### Data on elastic constant C33, shear modulus and elastic constant C12 for crystals that contain lead

The table lists the elastic constant C33, shear modulus and elastic constant C12 of 14 crystals that contain lead, calculated with GFN1-xTB in tblite.

| crystal | structure | C33 (GPa) | shear modulus (GPa) | C12 (GPa) |
|---|---|---|---|---|
| Si4PbC5 | I-4 | 295.1 | 118 | 105 |
| ZnPb3Se4 | R-3m | 107.2 | 18 | 64 |
| Si4GePbN8 | R3m | 361.1 | 144 | 92 |
| Si6SnPb | P-42m | 106.2 | 29 | 58 |
| Ge5PbC2 | P3m1 | 104.8 | 15 | 46 |
| ZnPb3Te3Se | P4/mmm | 185.2 | 38 | 104 |
| Si2PbN4 | R3m | 268.8 | 114 | 86 |
| Ge7Pb | I-42m | 93.7 | 29 | 50 |
| Si4PbC5 | I-4m2 | 283.1 | 116 | 52 |
| Ge4Sn5Pb | R3m | 92.1 | 17 | 41 |
| Si2PbN4 | I-42d | 196.5 | 65 | 101 |
| Si5PbC6 | P3m1 | 400.8 | 117 | 114 |
| Si6GePb | P3m1 | 125.2 | 26 | 48 |
| Si4Ge5Pb | I-4m2 | 100.7 | 31 | 36 |

- With 144 GPa, Si4GePbN8 shows the highest shear modulus. Ge5PbC2 shows the lowest, with 15 GPa.
- In most cases, the elastic constant C33 is higher where the shear modulus is higher.
- Si4Ge5Pb departs from this trend: its shear modulus of 31 GPa exceeds the 18 GPa of ZnPb3Se4, yet its elastic constant C33 of 100.7 GPa is lower than the 107.2 GPa of ZnPb3Se4.
- A further exception is Ge7Pb: its shear modulus is higher than that of Ge5PbC2 (29 GPa against 15 GPa), yet its elastic constant C33 is lower (93.7 GPa against 104.8 GPa).
- The mean shear modulus is 84 GPa among the 9 crystals that contain silicon and 23 GPa among the others.